Table of transverse speed of sound and Young's modulus for crystals of two elements

These are calculated values, not measured ones: transverse speed of sound and Young's modulus for 14 crystals of two elements, computed with PBEsol using the unnamed code. The mean atomic mass column needs no calculation, since it is fixed by the formula.

| crystal | structure | mean atomic mass (u) | transverse speed of sound (km/s) | Young's modulus (GPa) |
|---|---|---|---|---|
| GeS | rock salt | 52.34 | 3.4 | 130 |
| RhMo | P4/mmm | 99.43 | 3.7 | 408 |
| AlRh7 | Fm-3m | 93.42 | 3.6 | 386 |
| IrAs3 | Im-3 | 104.25 | 3.2 | 224 |
| IrSb3 | Im-3 | 139.38 | 2.6 | 161 |
| TaMo7 | P4/mmm | 106.57 | 3.3 | 320 |
| YCd3 | Fm-3m | 106.53 | 1.8 | 71 |
| V2Mo | cubic Laves | 65.94 | 3.2 | 217 |
| Ta2Co | I4/mcm | 140.28 | 2.3 | 228 |
| Ag3Pt | Cu3Au type | 129.67 | 1.7 | 112 |
| CrSi2 | I4/mmm | 36.06 | 5.9 | 423 |
| Si7C | Pmm2 | 26.08 | 5.2 | 167 |
| SnC7 | P-43m | 25.35 | 6.2 | 494 |
| CuPt7 | Fm-3m | 178.64 | 2.1 | 242 |

The extremes of the Young's modulus are SnC7 at 494 GPa and YCd3 at 71 GPa. There is a tendency for the transverse speed of sound to be higher where the Young's modulus is higher. The trend breaks for CuPt7 and GeS. Although CuPt7 has the higher Young's modulus of the two (242 GPa and 130 GPa), its transverse speed of sound is lower, at 2.1 km/s against 3.4 km/s.